### Calculated formation energy and band gap of crystals that contain magnesium

The table lists 10 crystals that contain magnesium. For each, it gives the formation energy and band gap. The values were calculated with r2SCAN in GPAW.

```
crystal        structure  formation energy (eV/atom)  band gap (eV)
Mg3Zn3Se4S2       Pmn2_1                     -1.2014          2.670
Mg3Te2Se            C222                     -1.0708          1.866
MgZnCd2S4           P3m1                     -1.0568          1.997
MgTe           rock salt                     -0.9884          1.003
MgHg3O4             Pmmm                     -0.8609          0.000
MgScGe          P6_3/mmc                     -0.5132          0.000
MgCdSi2P4            I-4                     -0.4102          1.731
MgZn2Si2GeP6          Cm                     -0.2506          0.000
Mg3Sn         Cu3Au type                     -0.1365          0.000
Mg3Al           P6_3/mmc                      0.0121          0.000
```

We saw a tendency in the table. Where the band gap was larger, the formation energy was mostly lower. Compare MgCdSi2P4 with MgHg3O4. The band gap of MgCdSi2P4 was 1.731 eV, that of MgHg3O4 was 0.000 eV. The formation energy came to -0.4102 eV/atom and -0.8609 eV/atom. So the formation energy of MgCdSi2P4 was higher, against the tendency. The highest formation energy belonged to Mg3Al. It came to 0.0121 eV/atom. The lowest belonged to Mg3Zn3Se4S2, at -1.2014 eV/atom.